**Computed shear modulus, Poisson's ratio and elastic constant C11, crystals that contain copper**

For 16 crystals that contain copper, shear modulus, Poisson's ratio and elastic constant C11 were calculated with PBEsol, using VASP. The results are collected below.

| crystal | shear modulus (GPa) | Poisson's ratio | C11 (GPa) |
|---|---|---|---|
| Cs2CuBiF6 (P4/mmm) | 15 | 0.2858 | 109 |
| Sc2CuAgO4 (P-6m2) | 43 | 0.3629 | 213 |
| SrCuH3 (cubic perovskite) | 47 | 0.2412 | 124 |
| Al2NiCu (R3m) | 54 | 0.3097 | 181 |
| NiCu7 (Fm-3m) | 64 | 0.3351 | 217 |
| Ga2CuAsS2 (I-4m2) | 38 | 0.2930 | 142 |
| Al3CuRu (I4mm) | 81 | 0.2760 | 226 |
| TlCuSe2 (P-4m2) | 19 | 0.3509 | 86 |
| CuTe (zinc blende) | 7 | 0.4499 | 70 |
| GaCuS2 (P6_3/mmc) | 20 | 0.3814 | 99 |
| Ga2CuPSe2 (I-4m2) | 36 | 0.2941 | 131 |
| TiCuMo (P4/nmm) | 85 | 0.3017 | 305 |
| LiCu3O2 (R-3m) | 9 | 0.4562 | 110 |
| CuAgPdGe (F-43m) | 20 | 0.4322 | 144 |
| TiAlCu (P3m1) | 46 | 0.3224 | 180 |
| Cu3AgCl4 (P-43m) | 5 | 0.4534 | 62 |

Crystals with higher elastic constants C11 mostly have higher shear moduli as well. CuAgPdGe and SrCuH3 go against this. CuAgPdGe has the higher elastic constant C11 (144 GPa against 124 GPa), yet its shear modulus, 20 GPa, is lower than that of SrCuH3, 47 GPa. The elastic constant C11 ranges from 62 GPa for Cu3AgCl4 to 305 GPa for TiCuMo.